For 9 crystals that contain oxygen, bulk modulus, Poisson's ratio, volume per atom and Young's modulus were computed at the SevenNet-l3i5 level with SevenNet 0.13.0, as listed below.

| crystal | bulk modulus (GPa) | Poisson's ratio | volume per atom (Å³) | Young's modulus (GPa) |
|---|---|---|---|---|
| FeAsO3 (R3m) | 68.5 | 0.3772 | 13.496 | 50.48 |
| Sc3CuO (Pm-3m) | 88.9 | 0.2957 | 16.165 | 108.94 |
| MnGaInO4 (R3m) | 135.3 | 0.3662 | 12.635 | 108.56 |
| BaCNClO (P2_1/m) | 29.5 | 0.3002 | 20.268 | 35.39 |
| Ba3Zr2Nb2O12 (R-3m) | 159.4 | 0.2610 | 15.123 | 228.62 |
| ScAlO3 (Imma) | 198.8 | 0.3225 | 9.775 | 211.67 |
| LaTa2CuO7 (I-4m2) | 113.8 | 0.2948 | 13.640 | 140.17 |
| Mg3ZnO4 (P4/mmm) | 148.0 | 0.2490 | 9.793 | 222.92 |
| NaNb4O5F (P4/mmm) | 147.7 | 0.3300 | 13.451 | 150.72 |

BaCNClO has the largest volume per atom in the table, 20.268 Å³, and ScAlO3 the smallest, 9.775 Å³. A larger volume per atom tends to go with a lower bulk modulus in this set. Compare Ba3Zr2Nb2O12 with MnGaInO4: volume per atom 15.123 Å³ and 12.635 Å³, bulk modulus 159.4 GPa and 135.3 GPa. Here the larger volume per atom comes with the higher bulk modulus. FeAsO3: volume per atom 13.496 Å³, bulk modulus 68.5 GPa. NaNb4O5F: volume per atom 13.451 Å³, bulk modulus 147.7 GPa. Close in volume per atom, far apart in bulk modulus.